For 7 crystals that contain strontium, PBEsol+U calculations in SIESTA yield the effective electron mass, band gap, density and volume per atom shown in the table.

```
crystal              electron mass (mₑ)  band gap (eV)  density (g/cm³)  volume per atom (Å³)
BaSrCu4O4 (I-4m2)                   0.5          2.014              5.9                 15.36
BaSrCu2S2F2 (P4mm)                  0.4          2.140              5.4                 17.58
Ba2SrHfTi2O9 (Cmmm)                 0.6          2.385              6.6                 13.09
Ba2SrHf2TiO9 (Cmmm)                 0.7          2.735              7.4                 13.61
BaSrZrTiO6 (F-43m)                  0.6          2.529              5.7                 13.36
BaSrTi2O6 (P4/mmm)                  0.6          2.104              5.6                 12.44
Sr2ZrTiO6 (P4/mcc)                  0.8          2.878              5.3                 12.93
```

A larger effective electron mass usually goes with a larger band gap in this set. One exception is BaSrCu4O4 compared with BaSrCu2S2F2. Its effective electron mass is larger (0.5 mₑ against 0.4 mₑ), while its band gap is smaller (2.014 eV against 2.140 eV).